Density and band gap of crystals that contain fluorine

For 18 crystals that contain fluorine, density and band gap were calculated with PBE+D3 using CP2K. The results are given below.

| crystal | structure | density (g/cm³) | band gap (eV) |
|---|---|---|---|
| CdHgPF | P-6m2 | 6.91 | 0.00 |
| CsPbF3 | cubic perovskite | 5.68 | 2.86 |
| KF | rock salt | 2.46 | 6.11 |
| BaSnF4 | P4/nmm | 4.99 | 3.66 |
| Ba3Mg2ZnB3O9F3 | R3 | 4.27 | 3.97 |
| SrCdI2F2 | R-3m | 4.99 | 2.45 |
| GeSnF8 | C2/m | 4.30 | 3.04 |
| Cs2ClF | R-3m | 3.69 | 4.83 |
| Sr3CdF8 | C2/m | 4.56 | 4.83 |
| RbNa3F4 | Cmmm | 3.12 | 5.59 |
| Ba3CaMg2B3O9F3 | R3 | 3.99 | 3.97 |
| SbPF10 | P-1 | 3.28 | 3.55 |
| CaMgF4 | P4/mmm | 3.17 | 6.13 |
| CaF2 | fluorite | 3.10 | 7.16 |
| BaSr3F8 | C2/m | 4.31 | 6.62 |
| CdF2 | fluorite | 6.11 | 2.92 |
| BaIF | half-Heusler | 4.28 | 4.72 |
| BaGeF6 | R-3m | 4.60 | 5.40 |

A higher density is mostly accompanied by a smaller band gap. Compare BaGeF6 (density 4.60 g/cm³, band gap 5.40 eV) with SbPF10 (density 3.28 g/cm³, band gap 3.55 eV). Here the crystal with the higher density has the larger band gap.

With PBE+D3, calculated band gaps usually fall below the measured values.